Below are density of states near the Fermi level and work function for 11 films that contain tantalum, as obtained from calculations with LDA in GPAW.

| crystal | crystal structure | film | DOS within 0.2 eV of the Fermi level (states/eV per atom) | work function (eV) |
|---|---|---|---|---|
| HfTaN2(11-20) | P-6m2 | 7.5 Å | 0.556 | 4.344 |
| Ti2TaSi2Ge(010) | – | 8 Å, Ta at the surface | 0.737 | 4.087 |
| Ti2Ta3NbSi6(100) | – | 10 Å, Nb at the surface | 0.662 | 4.327 |
| TaNbN2(11-20) | P-6m2 | 7.3 Å | 0.537 | 4.500 |
| Ta2VC3(001) | Immm | 13.7 Å | 0.588 | 4.336 |
| TaN(11-20) | WC type | 4.4 Å | 0.983 | 4.372 |
| TaVC2(10-10) | R-3m | 5.2 Å | 0.519 | 4.546 |
| TaNbC2(11-20) | R-3m | 6.3 Å | 0.416 | 4.405 |
| Hf7Ta2C9(110) | – | 14 Å, Ta at the surface | 0.320 | 4.717 |
| TiTaWMo(010) | Cmm2 | 6.8 Å | 1.225 | 5.007 |
| Ta3Nb2N5(11-20) | – | 7 Å, Nb at the surface | 0.531 | 4.279 |

No clear relation between work function and density of states near the Fermi level is seen in this table. Of all entries, TiTaWMo(010) shows the largest work function (5.007 eV) and Ti2TaSi2Ge(010) the smallest (4.087 eV).